The table lists Young's modulus and net spin moment per atom for 7 crystals that contain titanium. All values were calculated at the PBEsol level with the unnamed plane-wave code.

| crystal | structure | Young's modulus (GPa) | net moment per atom (μB) |
|---|---|---|---|
| ZrTiV2O8 | P1 | 141.5 | 0.2 |
| Ti2Al5Ag | Amm2 | 159.1 | 0.0 |
| TiZn3NiSiO8 | R3m | 172.1 | 0.1 |
| Ti3VO8 | Cm | 172.9 | 0.1 |
| Ti2CoW | P4/mmm | 183.4 | 0.0 |
| Zr2TiMoN4 | P3m1 | 361.9 | 0.0 |
| Ti2Co3Ir3 | R-3m | 380.9 | 0.2 |

The values of net spin moment per atom give no clear indication of Young's modulus here. The 3 crystals that contain oxygen have a mean Young's modulus of 162.2 GPa. For the others, the mean is 271.3 GPa.